We report here the defect formation energy and gap between filled and empty levels of 19 point defects in crystals that contain sulfur, each calculated with PBEsol in VASP 6.6.1.

| crystal | crystal structure | defect | defect formation energy (eV) | gap between filled and empty levels (eV) |
|---|---|---|---|---|
| LiHS | Pmc2_1 | S vacancy (site 2 of 2), cell of 23 atoms | 2.242 | 3.494 |
| MgS | rock salt | S interstitial, cell of 33 atoms | 5.539 | 2.420 |
| MgZnCd4S6 | P3m1 | S vacancy (site 2 of 6), cell of 35 atoms | 2.521 | 1.585 |
| CdHgS2 | Cm | S vacancy (next to 1 Cd and 3 Hg), −2.4% biaxial strain in the (10-10) plane, cell of 31 atoms | 1.313 | 1.175 |
| ZnCdSeS | Pmc2_1 | S-on-Se antisite, cell of 32 atoms | -0.228 | 0.967 |
| LiGa2CuS4 | I-42m | Cu-on-Li antisite, cell of 32 atoms | 1.707 | 0.786 |
| KNiPS4 | P4_2/mnm | P vacancy, cell of 27 atoms | 3.244 | 0.147 |
| WMo2S6 | – | W vacancy, sheet, cell of 35 atoms | 7.462 | 0.128 |
| Cd3TeSeS | P3m1 | Te-on-S antisite, −1.5% biaxial strain in the (0001) plane, cell of 24 atoms | 0.561 | 0.041 |
| Mg3ZnS4 | Pm-3m | Zn interstitial, cell of 33 atoms | 1.980 | 0.020 |
| HfSn3S8 | R-3m | Sn-on-S antisite (next to 3 Sn), cell of 24 atoms | 0.614 | 0.000 |
| InAgS2 | I-42d | Ag vacancy, cell of 31 atoms | 1.082 | 0.000 |
| ZnHgS2 | P3m1 | Hg vacancy, cell of 35 atoms | 2.122 | 0.000 |
| NaS | P6_3/mmc | Na vacancy (site 2 of 2), +1% biaxial strain in the (0001) plane, cell of 31 atoms | 2.296 | 0.000 |
| MgZn2CdS4 | P3m1 | Mg-on-S antisite (next to 1 Mg and 3 Zn), cell of 32 atoms | 4.467 | 0.000 |
| Zr3HfSi4S4 | I4mm | Si interstitial, cell of 25 atoms | 4.835 | 0.000 |
| BeCdSeS | Pmm2 | Cu interstitial, cell of 33 atoms | 2.647 | 0.000 |
| ZnCd2HgS4 | P3m1 | Zn vacancy, cell of 31 atoms | 3.662 | 0.000 |
| Zn2Cd3TeS4 | I-4m2 | Cd vacancy (next to 4 S), cell of 29 atoms | 3.442 | 0.000 |

At 7.462 eV, the defect formation energy of the W vacancy in WMo2S6 is the highest in the table. That of the S-on-Se antisite in ZnCdSeS, -0.228 eV, is the lowest. In the present data, defect formation energy and gap between filled and empty levels vary largely independently of each other. Separating the 3 crystals that contain selenium from the rest gives mean defect formation energies of 0.993 eV and 3.033 eV, respectively. All defects considered are neutral. Their energies are given for atoms exchanged with the pure elements.